Using VASP 6.6.1 with r2SCAN, I obtained mean nearest-neighbour distance, formation energy and band gap for 9 crystals that contain bromine. These are listed in the table. The column with the mean atomic mass comes from the formulas, not from the calculations.

\begin{tabular}{lrrrr}
\hline
crystal & mean nearest-neighbour distance (Å) & formation energy (eV/atom) & band gap (eV) & mean atomic mass (u) \\
\hline
Zn2SbBr (R-3m) & 2.80 & -0.213 & 0.0 & 83.1 \\
NaHgBr2 (R-3m) & 3.01 & -0.995 & 0.0 & 95.8 \\
Na2BrN (P-6m2) & 2.42 & -0.903 & 0.0 & 35.0 \\
Cd4CBr4 (I4/mmm) & 2.67 & -0.284 & 0.2 & 86.8 \\
Tl2SeBr6 (Fm-3m) & 2.82 & -0.684 & 1.9 & 107.5 \\
NaAgBrCl (R3m) & 2.82 & -1.278 & 2.9 & 61.6 \\
SrHBr (P4/nmm) & 2.75 & -1.673 & 4.3 & 56.2 \\
CsMgBr3 (R-3m) & 2.90 & -2.003 & 4.5 & 79.4 \\
CaBr2 (rutile) & 2.90 & -2.426 & 5.0 & 66.6 \\
\hline
\end{tabular}

Sorting by band gap shows a tendency: the crystals with a larger band gap mostly have a lower formation energy. This does not hold for Cd4CBr4 and NaHgBr2. Although Cd4CBr4 has the larger band gap (0.2 eV against 0.0 eV), its formation energy of -0.284 eV/atom is higher than that of NaHgBr2, -0.995 eV/atom.